We calculated the density and volume per atom of 13 crystals of four elements at the r2SCAN level with GPAW. The values are listed in the table below. Unlike the other columns, the mean atomic mass is obtained from the formula alone and not from the calculations.

```
crystal     structure  density (g/cm³)  mean atomic mass (u)  volume per atom (Å³)
ZrTa3Nb4N8       P3m1             10.8                    70                  10.8
Ba6BiAsN2       Fm-3m              5.6                   114                  33.5
K2BrClO6          R3m              2.9                    29                  16.6
Hf3Mo3C2N4       P3m1             11.1                    75                  11.3
AlBSbAs           R3m              4.6                    59                  21.2
HgPbTeSe         Pmm2              6.8                   154                  37.8
Sr2NiWO6        Fm-3m              7.0                    51                  12.3
Ga2Cu2Se3S     I4/mmm              6.3                    67                  17.7
TaAlCoAg        F-43m             10.5                    94                  14.8
YNbPb2O6       P4/mmm              7.9                    69                  14.6
HfCoNiSi2        Cccm              8.8                    70                  13.3
AlInAsP          P3m1              4.2                    62                  24.3
TaAlAgIr        F-43m             13.3                   127                  15.9
```

The values of volume per atom span the interval between 10.8 Å³, for ZrTa3Nb4N8, and 37.8 Å³, for HgPbTeSe. Crystals with a higher density generally have a smaller volume per atom, although the trend is not without exceptions. HgPbTeSe and K2BrClO6 provide a counterexample. The density of HgPbTeSe is higher (6.8 g/cm³ against 2.9 g/cm³), but the volume per atom of HgPbTeSe is larger (37.8 Å³ against 16.6 Å³). Because density equals the mean atomic mass divided by the volume per atom, the heavier atoms of HgPbTeSe (154 u, compared with 29 u for K2BrClO6) make it the denser of the two, even though its volume per atom is larger. The 3 crystals that contain arsenic have a mean volume per atom of 26.3 Å³, compared with 16.5 Å³ for the remainder.